**Calculated shear modulus and Poisson's ratio of crystals of space group P4/mmm**

Using MACE with MACE-MPA-0, the shear modulus and Poisson's ratio were calculated for 10 crystals of space group P4/mmm, and the results are collected below.

```json
[
  {"crystal": "InAg6Sn", "shear modulus (GPa)": 16.77, "Poisson's ratio": 0.384},
  {"crystal": "Ti5Ir3", "shear modulus (GPa)": 72.05, "Poisson's ratio": 0.348},
  {"crystal": "SrHf2SnO6", "shear modulus (GPa)": 74.96, "Poisson's ratio": 0.305},
  {"crystal": "Mg2ZnCuO4", "shear modulus (GPa)": 78.34, "Poisson's ratio": 0.296},
  {"crystal": "La2InCu", "shear modulus (GPa)": 18.64, "Poisson's ratio": 0.318},
  {"crystal": "TiNiSi2", "shear modulus (GPa)": 65.39, "Poisson's ratio": 0.344},
  {"crystal": "TaCo2Ag", "shear modulus (GPa)": 81.49, "Poisson's ratio": 0.327},
  {"crystal": "Ba2TiSnO6", "shear modulus (GPa)": 90.48, "Poisson's ratio": 0.244},
  {"crystal": "Ba2TaFeO6", "shear modulus (GPa)": 80.89, "Poisson's ratio": 0.260},
  {"crystal": "Sr2TaRuO6", "shear modulus (GPa)": 65.83, "Poisson's ratio": 0.318}
]
```

As a rule, though not without exception, the crystals with a higher Poisson's ratio show a lower shear modulus. The tendency does not hold for Ti5Ir3 compared with La2InCu. Although the Poisson's ratio of Ti5Ir3 is higher, 0.348 as opposed to 0.318, its shear modulus of 72.05 GPa is higher than the 18.64 GPa of La2InCu.